The table below holds the density of states near the Fermi level and defect formation energy for 7 point defects in crystals that contain tungsten. All values are computed with r2SCAN in VASP.

```
crystal    crystal structure                                                           defect  DOS within 0.4 eV of the Fermi level (states/eV per atom)  defect formation energy (eV)
WB2                 P6_3/mmc                        B vacancy (site 1 of 3), cell of 47 atoms                                                      0.285                          2.58
TaW2MoSi8               P2/m  Si vacancy (next to 1 Mo, 5 Si, 2 Ta and 2 W), cell of 23 atoms                                                      0.334                          2.88
Nb2WSi3C6               P3m1                               Nb-on-W antisite, cell of 48 atoms                                                      0.238                         -1.23
NbW2S6                     –        S vacancy (next to 1 Nb and 2 W), sheet, cell of 26 atoms                                                      0.239                          3.15
HfNbW2C3                 R3m                                     Nb vacancy, cell of 27 atoms                                                      0.316                          4.76
TaWSi4                  C2/m                               Si-on-W antisite, cell of 36 atoms                                                      0.211                          4.24
TaWO4                   Cmmm               O vacancy (next to 1 Ta and 2 W), cell of 23 atoms                                                      0.266                          4.55
```

Of all the crystals here, the Nb vacancy in HfNbW2C3 has the highest defect formation energy (4.76 eV) and the Nb-on-W antisite in Nb2WSi3C6 the lowest defect formation energy (-1.23 eV). The defect formation energy and the density of states near the Fermi level do not follow each other in any clear way here. The 3 crystals that contain silicon have a mean defect formation energy of 1.96 eV, the others one of 3.76 eV. I treat every defect as neutral, and the energies are given for exchange of atoms with the pure elements.